The table lists the change in volume per atom and substitution energy of 7 point defects in crystals that contain indium, calculated with SevenNet-0 in SevenNet 0.13.0.

| crystal | crystal structure | defect | change in volume (%) | substitution energy (eV) |
|---|---|---|---|---|
| Cs2NaInF6 | Fm-3m | K-doped, cell of 40 atoms | 3.568 | 0.04 |
| In2O3 | Ia-3 | Ce-doped, cell of 40 atoms | 1.771 | -4.44 |
| ScInN2 | P2/m | O-doped, cell of 24 atoms | 0.331 | -2.10 |
| InN | wurtzite | O-doped, cell of 36 atoms | -0.038 | -2.58 |
| GaInHgTe4 | I-4 | Cd-doped, cell of 35 atoms | -0.392 | 0.10 |
| In2CuS4 | spinel | Ge-doped, cell of 28 atoms | -1.733 | 0.37 |
| GaInSbAs | R3m | C-doped, cell of 28 atoms | -3.762 | 3.06 |

There is a tendency for the change in volume per atom to be smaller when the substitution energy is higher. The tendency does not hold for K-doped Cs2NaInF6 and O-doped InN. Although K-doped Cs2NaInF6 has a higher substitution energy (0.04 eV against -2.58 eV), its change in volume per atom of 3.568 % is larger than the -0.038 % of O-doped InN. The substitution energy is highest for C-doped GaInSbAs, at 3.06 eV, and lowest for Ce-doped In2O3, at -4.44 eV. The defects are neutral. Their energies refer to atoms exchanged with the pure elements.